# A table of crystals that contain aluminium and their longitudinal speed of sound, density and Poisson's ratio

SevenNet 0.13.0 was used to compute the longitudinal speed of sound, density and Poisson's ratio of 17 crystals that contain aluminium with SevenNet-l3i5. The table collects the results.

```
crystal              longitudinal speed of sound (km/s)  density (g/cm³)  Poisson's ratio
Ti3AlN2 (P6_3/mmc)                                8.409              4.6           0.2844
AlGaIn6N8 (Cm)                                    5.875              6.3           0.3121
ScAlIn2O6 (R3)                                    6.875              5.7           0.3099
AlP (zinc blende)                                 7.818              2.3           0.2922
AlGa2P2N (Imm2)                                   5.909              4.0           0.3036
Al2In3As3P2 (Cm)                                  4.769              4.4           0.2755
ZnAlW2 (P4/mmm)                                   4.567             12.6           0.4027
MgZnAl4Se8 (F-43m)                                4.833              4.4           0.3241
AlInO3 (R-3c)                                     6.407              6.1           0.3408
Sc2AlGaN4 (Cm)                                    8.454              4.8           0.2765
NbAlO4 (Cmmm)                                     8.457              4.8           0.2825
La2LuAlO6 (R-3)                                   5.701              7.4           0.3295
V12AlSn3 (Fm-3)                                   5.453              6.9           0.3909
Al2In4As5P (Cm)                                   4.386              4.7           0.3011
Mg2Al3GaO8 (R-3m)                                 8.713              3.9           0.2865
Ca3Al2GaSb (Imm2)                                 4.409              3.2           0.2992
Al7Co3Ni2Pt2 (P2/m)                               5.314              8.2           0.3957
```

In most cases, the crystal with the higher density also has the higher Poisson's ratio. The tendency does not hold for Sc2AlGaN4 and AlGa2P2N. With 4.8 g/cm³ against 4.0 g/cm³, Sc2AlGaN4 has the higher density, but with 0.2765 against 0.3036, its Poisson's ratio is lower. At the top for Poisson's ratio stands ZnAlW2, with 0.4027. At the bottom stands Al2In3As3P2, with 0.2755.